A table of lattice parameter a and formation energy for crystals with the Heusler structure

What we had here were 11 crystals with the Heusler structure, and for each of them we calculated the lattice parameter a and formation energy with LDA, using GPAW 26.7.0.

\begin{tabular}{lrr}
\hline
crystal & a (Å) & formation energy (eV/atom) \\
\hline
MnGa2Ni & 5.707 & -0.1796 \\
TiNbRu2 & 6.138 & -0.4488 \\
TiInAu2 & 6.506 & -0.3808 \\
VBeFe2 & 5.381 & -0.3489 \\
RuWMo2 & 6.174 & 0.2006 \\
TiAlAu2 & 6.335 & -0.5189 \\
Ti2AlMo & 6.230 & -0.3203 \\
Y2TlAg & 7.240 & -0.4642 \\
InAuPd2 & 6.341 & -0.4198 \\
Al2NiPt & 5.896 & -0.8319 \\
AgAuPd2 & 6.262 & -0.0240 \\
\hline
\end{tabular}

Put side by side, lattice parameter a and formation energy showed no clear relation for these crystals. The largest lattice parameter a in the table belonged to Y2TlAg (7.240 Å), and the smallest lattice parameter a belonged to VBeFe2 (5.381 Å). With almost equal lattice parameters a (6.174 Å for RuWMo2, 6.230 Å for Ti2AlMo), the two still differed clearly in formation energy, 0.2006 eV/atom against −0.3203 eV/atom.